For 15 crystals of space group Pm-3m that contain carbon, the density, density of states near the Fermi level, formation energy and volume per atom were calculated with PBEsol, using Quantum ESPRESSO 7.5. The table collects the results.

```
crystal   density (g/cm³)  DOS within 0.2 eV of the Fermi level (states/eV per atom)  formation energy (eV/atom)  volume per atom (Å³)
Ti4CN3               5.41                                                        0.4                     -1.7253                 9.424
HfTi3CN3             7.78                                                        0.3                     -1.7157                10.039
HfNb3CN3             9.80                                                        0.5                     -1.2617                10.831
Ti4C3N               5.16                                                        0.2                     -1.2166                 9.724
Hf3TaC4             13.39                                                        0.2                     -0.9609                11.852
Ti3WC4               7.87                                                        0.3                     -0.7621                 9.909
Sc3PbC               6.44                                                        0.5                     -0.7586                18.258
ZrTa3C4             12.53                                                        0.3                     -0.7547                11.297
Hf3WC4              13.72                                                        0.3                     -0.7289                11.607
Sc4C3N               3.95                                                        0.6                     -0.6519                12.082
Ti3InC               6.07                                                        0.7                     -0.6322                14.795
Ta3VC4              12.68                                                        0.4                     -0.6054                10.505
Sc3ZnC               3.99                                                        1.4                     -0.4411                17.665
La3InC               6.54                                                        0.7                     -0.3159                27.618
Ta3AlC              12.59                                                        1.3                     -0.1392                15.346
```

The largest volume per atom belongs to La3InC (27.618 Å³), the smallest volume per atom to Ti4CN3 (9.424 Å³). In general, the formation energy is higher where the volume per atom is larger, though not in every case. Sc3PbC and Ta3VC4 go against the tendency. With 18.258 Å³ against 10.505 Å³, the volume per atom of Sc3PbC is larger, while its formation energy, -0.7586 eV/atom, is lower than that of Ta3VC4, -0.6054 eV/atom. HfNb3CN3 and Ti3WC4 also break the trend. The volume per atom of HfNb3CN3 is larger (10.831 Å³ vs. 9.909 Å³), but its formation energy is lower (-1.2617 eV/atom vs. -0.7621 eV/atom). HfTi3CN3 and Ti3WC4 have nearly the same volume per atom, 10.039 Å³ and 9.909 Å³, but clearly different formation energies: -1.7157 eV/atom and -0.7621 eV/atom.